### Crystals of space group C2/m: mean nearest-neighbour distance, minimum direct gap and effective hole mass

Below are the mean nearest-neighbour distance, minimum direct gap and effective hole mass of 6 crystals of space group C2/m. All values were calculated with PBE+D3(BJ) in CP2K.

```
crystal    mean nearest-neighbour distance (Å)  minimum direct gap (eV)  hole mass (mₑ)
SnSeS                                    2.660                      0.8            0.64
Sn3Se2S4                                 2.624                      0.9            0.56
Li2CdGeO4                                2.000                      2.1            1.47
Mg2SnBr6                                 2.737                      2.8            0.87
Lu2AlGaO6                                1.988                      3.5            2.06
Cs3I2Br                                  3.851                      3.9            1.19
```

The effective hole mass ranges from 0.56 mₑ for Sn3Se2S4 to 2.06 mₑ for Lu2AlGaO6. As a tendency, the minimum direct gap increases with the effective hole mass, so crystals with a larger effective hole mass mostly show a larger minimum direct gap. SnSeS and Sn3Se2S4 break the pattern. The effective hole mass is 0.64 mₑ for SnSeS and 0.56 mₑ for Sn3Se2S4, yet the minimum direct gap of SnSeS, 0.8 eV, is smaller than the 0.9 eV of Sn3Se2S4.